Calculated substitution energy and distance to the site's neighbours for point defects in crystals that contain germanium

Below are 10 point defects in crystals that contain germanium. For each, the table gives substitution energy and distance to the site's neighbours as calculated with PET-OMAD-S in UPET 0.3.1.

```
crystal	crystal structure	defect	substitution energy (eV)	mean distance to neighbours (Å)
Si3Ge2SnC2	P3m1	N-doped, cell of 32 atoms	-1.04	1.68
Si4GeC3	P-43m	B-doped, cell of 32 atoms	-2.05	1.92
Si15Ge	Amm2	B-doped, cell of 32 atoms	0.29	2.07
Si3GeC2	Pmm2	Ga-doped, cell of 24 atoms	-0.26	2.10
Si2GeC	P3m1	As-doped, cell of 36 atoms	-0.11	2.31
Ge	P6_3/mmc	P-doped, cell of 36 atoms	0.31	2.42
Si5Ge7	P3m1	In-doped, cell of 36 atoms	0.80	2.54
TiRuGe	P4/nmm	Zn-doped, cell of 24 atoms	1.48	2.67
Hf2Ge	I4/mcm	Al-doped, cell of 24 atoms	1.25	2.78
Zr5Ge3	P6_3/mcm	Ti-doped, cell of 32 atoms	0.57	3.20
```

Distance to the site's neighbours and substitution energy tend to rise together. Where the distance to the site's neighbours is larger, the substitution energy is mostly higher. Compare Ti-doped Zr5Ge3 with Zn-doped TiRuGe. Ti-doped Zr5Ge3 has the larger distance to the site's neighbours (3.20 Å against 2.67 Å), but its substitution energy is lower (0.57 eV against 1.48 eV).